## Crystals of space group P4/mmm, elastic constant C33, bulk modulus and Young's modulus

This entry collects 13 crystals of space group P4/mmm. For each one I list the elastic constant C33, bulk modulus and Young's modulus, calculated in VASP at the PBE level.

| crystal | C33 (GPa) | bulk modulus (GPa) | Young's modulus (GPa) |
|---|---|---|---|
| TiCrCN | 507.13 | 242.33 | 419 |
| ZrHfN2 | 560.16 | 260.18 | 386 |
| HfAl2SnO6 | 316.59 | 194.63 | 294 |
| Fe3Co2Pt | 258.06 | 192.84 | 217 |
| Al3Ni2Rh | 222.82 | 170.30 | 208 |
| TaNb2AlW4 | 294.51 | 220.17 | 197 |
| CaPbS2 | 125.25 | 54.94 | 81 |
| CaPbF4 | 133.97 | 71.82 | 75 |
| CdPbF4 | 140.26 | 79.11 | 52 |
| Na6IBrO2 | 57.32 | 30.37 | 51 |
| Pt2SiGe | 182.62 | 162.73 | 44 |
| Li4PbSe2I2 | 33.62 | 23.25 | 29 |
| RbKIBr | 23.98 | 11.05 | 15 |

Of all rows, TiCrCN shows the highest Young's modulus, at 419 GPa. The lowest Young's modulus belongs to RbKIBr, at 15 GPa. Crystals with a higher elastic constant C33 mostly have a higher Young's modulus as well, though not in every case. One exception is Pt2SiGe: its elastic constant C33 is higher than that of CaPbS2 (182.62 GPa against 125.25 GPa), yet its Young's modulus is lower (44 GPa against 81 GPa). I split the table: the 3 crystals that contain iodine average 32 GPa in Young's modulus, the remaining ones 197 GPa.